**Table of minimum direct gap, ionisation energy and electron affinity for single layers**

The table below lists the minimum direct gap, ionisation energy and electron affinity of 9 single layers. All values were calculated with PBE in ABINIT. Lattice and atomic positions were taken from an earlier relaxation carried out with PBEsol.

```
crystal  minimum direct gap (eV)  ionisation energy (eV)  electron affinity (eV)
AlBAs2                     1.559                   5.083                    3.64
InTe                       1.709                   5.006                    3.71
InSe                       2.046                   5.396                    3.63
InS                        2.294                   5.740                    3.67
CdHgCl4                    2.817                   7.599                    4.78
KBiCl4                     2.923                   7.411                    4.66
BiSbCl6                    2.946                   7.129                    4.25
AlBN2                      3.307                   5.247                    1.94
CaCdCl4                    4.273                   8.010                    3.79
```

As a rule, where the electron affinity is larger, the ionisation energy is higher too. Compare InTe with InSe: although InTe has the larger electron affinity, 3.71 eV as opposed to 3.63 eV, its ionisation energy (5.006 eV) is lower than that of InSe (5.396 eV). Likewise, the electron affinity of KBiCl4 is larger than that of CaCdCl4, with 4.66 eV against 3.79 eV, while the ionisation energy of KBiCl4 is lower, at 7.411 eV against 8.010 eV. The electron affinity spans from 1.94 eV for AlBN2 to 4.78 eV for CdHgCl4.